Calculations with AM05 in VASP provide the band gap and electronic permittivity of 10 crystals that contain oxygen, which are set out in the table below. Structural relaxation had been performed earlier with r2SCAN, and the resulting crystal structures were used as they were. The column of mean atomic masses stands apart from the rest, as these values follow from the formula rather than from the calculations.

<table>
<tr><th>crystal</th><th>band gap (eV)</th><th>electronic relative permittivity</th><th>mean atomic mass (u)</th></tr>
<tr><td>Ti2N2O (Cmc2_1)</td><td>2.08</td><td>6.053</td><td>27.95</td></tr>
<tr><td>TiSiO4 (F-43m)</td><td>4.05</td><td>2.599</td><td>23.32</td></tr>
<tr><td>WSnO5 (Cc)</td><td>1.54</td><td>5.737</td><td>54.65</td></tr>
<tr><td>LiNbO2 (P6_3/mmc)</td><td>1.62</td><td>8.515</td><td>32.96</td></tr>
<tr><td>TiSi2GeO8 (C2)</td><td>4.42</td><td>2.673</td><td>25.39</td></tr>
<tr><td>ZnAlNO (Pmc2_1)</td><td>2.03</td><td>4.489</td><td>30.59</td></tr>
<tr><td>MgTiZnSnO6 (R3)</td><td>2.81</td><td>4.779</td><td>35.23</td></tr>
<tr><td>SeO2 (P2_12_12_1)</td><td>3.42</td><td>3.980</td><td>36.99</td></tr>
<tr><td>Hf2SiSnO8 (I-4m2)</td><td>3.57</td><td>4.258</td><td>52.65</td></tr>
<tr><td>Ge2N2O (Cmc2_1)</td><td>2.97</td><td>3.978</td><td>37.85</td></tr>
</table>

Within this set, TiSi2GeO8 has the largest band gap, at 4.42 eV, whereas WSnO5 has the smallest band gap, at 1.54 eV. On the whole, crystals with a larger band gap tend to have a lower electronic permittivity, although the tendency is not without exceptions. Hf2SiSnO8 runs against this tendency: its band gap of 3.57 eV is larger than that of Ge2N2O (2.97 eV), yet its electronic permittivity, 4.258, is higher than the 3.978 found for Ge2N2O. The mean band gap is 4.01 eV among the 3 crystals that contain silicon and 2.35 eV among those that do not.